## Results for density of states near the Fermi level and work function of films that contain titanium

Calculated values of the density of states near the Fermi level and work function are given below for 11 films that contain titanium. They were obtained with PBEsol, using Quantum ESPRESSO.

\begin{tabular}{lrrrr}
\hline
crystal & crystal structure & film & DOS within 0.2 eV of the Fermi level (states/eV per atom) & work function (eV) \\
\hline
ZrTiC(11-20) & R3m & 6.4 Å & 1.02 & 3.042 \\
Ti4HgPbC2(11-20) & P-6m2 & 4.7 Å & 0.74 & 3.633 \\
Ti3NbCN3(010) & Cm & 4.5 Å & 0.49 & 3.625 \\
ZrTiSi2(010) & P2\_1/m & 3.7 Å & 0.73 & 4.067 \\
Ti2PdSi2Ge(010) & – & 9 Å, Pd at the surface & 0.70 & 4.315 \\
Ti2WGe6(001) & C222 & 6.7 Å & 0.92 & 4.085 \\
Ti3CrFe2(110) & – & 12 Å, Cr at the surface & 0.81 & 4.877 \\
TiNbAlC(10-10) & P-3m1 & 8.0 Å & 0.65 & 4.010 \\
Ti2Al3Ni(010) & – & 12 Å, Ni at the surface & 0.77 & 3.792 \\
TiWN2(10-10) & P-3m1 & 7.3 Å & 0.52 & 4.393 \\
TiTaC2(110) & P4/mmm & 8.8 Å & 0.24 & 3.890 \\
\hline
\end{tabular}

Among the crystals listed, Ti3CrFe2(110) has the largest work function, at 4.877 eV, whereas the smallest work function, 3.042 eV, belongs to ZrTiC(11-20). When the entries are compared, no systematic connection is found between the work function and the density of states near the Fermi level. The mean work function is 3.640 eV among the 5 crystals that contain carbon and 4.255 eV among the remaining ones.